Data: minimum optical phonon frequency and band gap of 6 crystals that contain oxygen, each value calculated in CP2K 2026.2 with PBE.

| crystal | structure | min. optical phonon at Γ (cm⁻¹) | band gap (eV) |
|---|---|---|---|
| CaZrO3 | cubic perovskite | -167.6 | 3.22 |
| BaCaHf2O6 | P4/mmm | -114.4 | 3.67 |
| TiCO4 | Cmmm | -768.4 | 0.00 |
| YTi2NbO8 | I-4 | 61.0 | 2.35 |
| Al2CO | R3m | 190.1 | 0.00 |
| CaTiTeO2 | P4/mmm | -438.6 | 0.67 |

Sorting by the minimum optical phonon frequency does not give any clear pattern in the band gap. Of the crystals in the table, 3 contain calcium. Their mean band gap is 2.52 eV, against 0.78 eV for the remaining ones. Imaginary phonon frequencies are listed in the table as negative numbers. Where one occurs, the structure is unstable in the given form.